# Table of density of states near the Fermi level, formation energy, mean nearest-neighbour distance and band gap: crystals that contain chlorine

Here you will find 10 crystals that contain chlorine together with their density of states near the Fermi level, formation energy, mean nearest-neighbour distance and band gap. Every value comes from a rev-vdW-DF2 calculation run in CP2K 2026.2.

| crystal | structure | DOS within 0.2 eV of the Fermi level (states/eV per atom) | formation energy (eV/atom) | mean nearest-neighbour distance (Å) | band gap (eV) |
|---|---|---|---|---|---|
| NbBiCl | P3m1 | 0.598 | -0.477 | 2.7311 | 0.000 |
| NbAlAs2Cl2 | P2/m | 0.500 | -0.566 | 2.5562 | 0.000 |
| Ru2BrCl5 | Amm2 | 0.741 | -0.706 | 2.3850 | 0.000 |
| ScNbN2Cl2 | P-6m2 | 0.733 | -1.146 | 2.1616 | 0.000 |
| Rb2GaTlCl6 | P4/mmm | 0.191 | -1.485 | 2.8047 | 0.000 |
| Rb2AlTlCl6 | P4/mmm | 0.111 | -1.595 | 2.7593 | 0.000 |
| ScCl2 | fluorite | 1.872 | -1.811 | 2.7405 | 0.000 |
| K2ScTlCl6 | P4/mmm | 0.163 | -1.826 | 2.7791 | 0.000 |
| Rb2ScTlCl6 | P4/mmm | 0.173 | -1.878 | 2.8007 | 0.000 |
| Cs2ScTlCl6 | P4/mmm | 0.182 | -1.946 | 2.8298 | 0.000 |

Among the crystals in the table, NbBiCl has the highest formation energy at -0.477 eV/atom, and Cs2ScTlCl6 has the lowest at -1.946 eV/atom. Crystals with a higher formation energy tend to have a smaller mean nearest-neighbour distance, though not in every case. One exception is NbBiCl. Its formation energy is higher than that of ScNbN2Cl2 (-0.477 eV/atom against -1.146 eV/atom), yet its mean nearest-neighbour distance is larger (2.7311 Å against 2.1616 Å). Of the crystals in the table, 3 contain niobium. Their mean formation energy is -0.730 eV/atom, while the rest average -1.607 eV/atom.